### Mean nearest-neighbour distance, density, formation energy and band gap computed for a set of crystals that contain oxygen

We ran r2SCAN calculations in VASP on 11 crystals that contain oxygen and collected their mean nearest-neighbour distance, density, formation energy and band gap in the table below.

```
crystal     structure  mean nearest-neighbour distance (Å)  density (g/cm³)  formation energy (eV/atom)  band gap (eV)
ScTaO4         I4_1md                                1.983              6.7                     -3.4827            3.7
LuTiSi2O7        C2/c                                1.717              5.0                     -3.2724            0.7
CsLaTa2O6       Fm-3m                                2.211              8.9                     -2.8950            0.0
Ba3NbSn2O9      P-3m1                                2.220              6.7                     -2.6792            0.0
VBO3             R-3c                                1.510              4.1                     -2.6707            0.3
ZrGeO4           Pmmm                                1.968              5.6                     -2.6584            1.6
YAl2Cu3O6        C2/m                                1.894              5.2                     -2.3513            2.3
CrW3O12            Cm                                1.757              6.0                     -2.0643            1.4
Mg2ZnCd3O6         Cm                                2.025              5.4                     -1.8241            1.0
SiGeS4O12         P-1                                1.578              3.1                     -1.5272            4.7
Au3SbO4         P-43n                                2.093             10.4                     -0.2142            0.0
```

Crystals with a larger mean nearest-neighbour distance tend to have a higher density as well, though this is a tendency and not a strict rule. Take Ba3NbSn2O9 (mean nearest-neighbour distance 2.220 Å, density 6.7 g/cm³) and Au3SbO4 (mean nearest-neighbour distance 2.093 Å, density 10.4 g/cm³). The first has the larger mean nearest-neighbour distance, but its density is lower, which goes against the trend. Mg2ZnCd3O6 and CrW3O12 are another exception: Mg2ZnCd3O6 has the larger mean nearest-neighbour distance (2.025 Å against 1.757 Å), yet its density is lower (5.4 g/cm³ against 6.0 g/cm³). The highest density belongs to Au3SbO4, with 10.4 g/cm³, and the lowest density to SiGeS4O12, with 3.1 g/cm³.

Whether all of these crystals can be made is not something these calculations reveal. Some of them exist only on paper.